**Computed formation energy and band gap for crystals of space group C2/c**

The table below lists the formation energy and band gap of 12 crystals of space group C2/c, which I calculated with PBEsol in Quantum ESPRESSO.

| crystal | formation energy (eV/atom) | band gap (eV) |
|---|---|---|
| ScCuSi2O6 | -2.59 | 2.75 |
| Ca2TeO5 | -2.18 | 2.52 |
| Sr2TeO5 | -2.15 | 2.49 |
| Ba2TeO5 | -2.08 | 2.43 |
| YSc2N3 | -1.97 | 0.00 |
| KSbO2 | -1.53 | 1.84 |
| LiAuO2 | -0.91 | 1.24 |
| In2GeO2 | -0.72 | 0.00 |
| TiTaWC3 | -0.58 | 0.00 |
| TaW2Mo | -0.08 | 0.00 |
| AgS | -0.02 | 0.00 |
| Si6Sn5 | 0.27 | 0.00 |

Of the crystals in the table, Si6Sn5 has the highest formation energy (0.27 eV/atom) and ScCuSi2O6 the lowest (-2.59 eV/atom). There is a general tendency for the band gap to be smaller when the formation energy is higher.

For LiAuO2 and YSc2N3, the trend is reversed: LiAuO2 has the higher formation energy of the two (-0.91 eV/atom and -1.97 eV/atom), but the band gap of LiAuO2 (1.24 eV) is larger than that of YSc2N3 (0.00 eV). The formation energy rises steadily as one element is replaced by the next heavier member of its group (Ca2TeO5 -2.18 eV/atom, Sr2TeO5 -2.15 eV/atom, Ba2TeO5 -2.08 eV/atom).